Table of computed distance to the site's neighbours, maximum gap near the Fermi level and change in volume per atom for point defects in crystals that contain sulfur

Calculations with PBE in VASP provided the distance to the site's neighbours, maximum gap near the Fermi level and change in volume per atom of the 18 point defects in crystals that contain sulfur collected in the following table.

| crystal | crystal structure | defect | mean distance to neighbours (Å) | max. gap near the Fermi level (eV) | change in volume (%) |
|---|---|---|---|---|---|
| Cu2S3O12 | R-3 | Cd-doped, cell of 34 atoms | 2.3008 | 4.3 | 2.10 |
| KLuS2 | R-3m | 25% Sr | 3.0651 | 2.1 | -3.49 |
| Zn8SeS7 | P3m1 | 4.17% Li | 2.4094 | 1.7 | -0.07 |
| ZnS | Cmc2_1 | 12.5% As, −1% biaxial strain in the (10-10) plane | 2.4070 | 1.5 | 1.22 |
| Rb2GeS3 | C2/m | 5.56% N | 1.8159 | 1.2 | -1.85 |
| MgCd3S4 | Amm2 | 16.7% In | 2.6026 | 1.2 | 2.28 |
| Al4Te2SeS | Pm | As-doped, cell of 32 atoms | 2.4597 | 1.1 | 1.19 |
| MgCd2Se2S | Imm2 | Br-doped, −1.2% biaxial strain in the (001) plane, cell of 30 atoms | 2.8766 | 1.0 | 2.57 |
| ZnCd2S3 | P3m1 | Mn-doped, cell of 24 atoms | 2.4567 | 1.0 | 0.47 |
| Zn2CdSeS2 | Cm | 12.5% P | 2.4106 | 1.0 | 0.04 |
| CdS | zinc blende | N-doped, cell of 32 atoms | 2.2041 | 0.9 | -2.86 |
| Mg2TeS | Cm | 25% Bi | 2.8230 | 0.7 | 0.66 |
| Zn5Hg3S8 | P3m1 | Pb-doped, cell of 48 atoms | 2.7734 | 0.7 | 1.14 |
| WSBr | F-43m | 12.5% Te | 2.8172 | 0.6 | 1.34 |
| PbS | rock salt | Se-doped, cell of 32 atoms | 3.0570 | 0.5 | 0.70 |
| Pb2SeS | R-3m | As-doped, cell of 28 atoms | 2.9919 | 0.4 | -1.19 |
| Cd4HgS5 | R3m | Cl-doped, cell of 30 atoms | 2.9283 | 0.3 | 2.65 |
| TlBiS2 | R-3m | 7.14% P, +1.5% biaxial strain in the (0001) plane | 2.9753 | 0.3 | -1.43 |

Among the crystals in the table, Cl-doped Cd4HgS5 has the largest change in volume per atom, at 2.65 %, and KLuS2 with 25% Sr has the smallest change in volume per atom, at -3.49 %. In the present set, the change in volume per atom offers no clear indication of the maximum gap near the Fermi level. A comparison of averages gives a mean change in volume per atom of 1.84 % for the 3 crystals that contain magnesium, against 0.00 % for all other entries.